### Calculated minimum optical phonon frequency, shear modulus and elastic constant C11 of crystals that contain tin

The table below gives the minimum optical phonon frequency, shear modulus and elastic constant C11 of 14 crystals that contain tin, all calculated with MACE-MPA-0 in MACE.

```
crystal                    min. optical phonon at Γ (cm⁻¹)  shear modulus (GPa)  C11 (GPa)
HfSn3Se8 (R-3m)                                       40.4                   16      54.11
In2Au2Sn (P-3m1)                                      36.3                    7      60.35
Mg2Sn (antifluorite)                                 190.2                   22      67.92
FeSn2 (P4/mmm)                                        73.1                   26      96.50
ScPdSn (half-Heusler)                                136.6                   28     105.45
PtSiSnC (P3m1)                                        21.0                   22     113.37
Mg4SiSnO8 (I-4)                                      104.0                   36     126.88
ZrSnH4 (R-3m)                                         61.5                   45     191.96
MgSnN2 (R3m)                                         119.7                   57     219.78
Ba3Nb2SnO9 (P4/mmm)                                   62.3                   74     247.22
SnPbO3 (cubic perovskite)                           −113.0                   76     258.24
BaNaNbSnO6 (F-43m)                                   −66.7                   86     279.01
KYSn2O6 (P4/mmm)                                    −120.4                   88     279.83
Al2SiSnO6 (R3)                                       121.9                   61     333.22
```

No crystal in the table exceeds the elastic constant C11 of Al2SiSnO6, which is 333.22 GPa, and none falls below that of HfSn3Se8, which is 54.11 GPa. Crystals with a higher elastic constant C11 tend to have a higher shear modulus as well, although the relation is not strict. The tendency does not hold for Al2SiSnO6 and SnPbO3. With an elastic constant C11 of 333.22 GPa, Al2SiSnO6 exceeds SnPbO3 (258.24 GPa), while its shear modulus of 61 GPa is lower than the 76 GPa of SnPbO3. Crystals that contain oxygen, 6 in number, show a mean elastic constant C11 of 254.07 GPa, compared with 113.68 GPa for the rest. An imaginary phonon frequency is listed here as a negative number. Its presence shows that the structure, as given, is not stable.